**Minimum direct gap and surface energy of films that contain sulfur**

All entries are calculated values: the minimum direct gap and surface energy of 18 films that contain sulfur, computed with PBEsol using Quantum ESPRESSO.

```
crystal	crystal structure	film	minimum direct gap (eV)	surface energy (J/m²)
Zn2SeS(11-20)	P3m1	3.9 Å	3.0	0.345
Mg4CdS5(100)	I-4m2	4.0 Å	2.9	0.511
LiZnPS4(100)	I-4	8.6 Å	2.7	0.314
MgCdSeS(11-20)	P3m1	6.3 Å	2.4	0.453
ZnS(110)	zinc blende	15.1 Å	2.3	0.532
ZnCd4Se3S2(100)	Imm2	4.2 Å	2.1	0.314
Zn3Se2S(100)	Cmc2_1	17.6 Å	1.9	0.386
ZnCd3Se2S2(11-20)	R3m	8.2 Å	1.6	0.304
Rb2S(010)	Pnma	7.6 Å	1.5	0.273
Pb4SeS3(11-20)	R-3m	8.4 Å	1.3	0.358
TiS2(110)	I-42d	5.7 Å	1.2	-0.077
Al2CS(11-20)	R3m	6.9 Å	1.1	1.312
TiCu4S4(001)	I-42m	5.2 Å	1.1	0.471
ZrS2(010)	P2_1/c	9.5 Å	1.0	1.067
MgHg4S5(100)	I-4m2	8.3 Å	0.9	0.298
GaCuS2(11-20)	P3m1	5.6 Å	0.9	0.377
Pb5TeS4(110)	I4/m	13.4 Å	0.9	0.349
Hg4TeSeS2(010)	Cm	8.6 Å	0.6	0.143
```

No crystal in the table exceeds the surface energy of Al2CS(11-20) (1.312 J/m²), and none falls below that of TiS2(110) (−0.077 J/m²). The minimum direct gap shows no systematic dependence on the surface energy for these crystals. Although the surface energy of Zn2SeS(11-20), 0.345 J/m², is almost equal to that of Pb5TeS4(110), 0.349 J/m², their minimum direct gaps differ clearly, at 3.0 eV and 0.9 eV.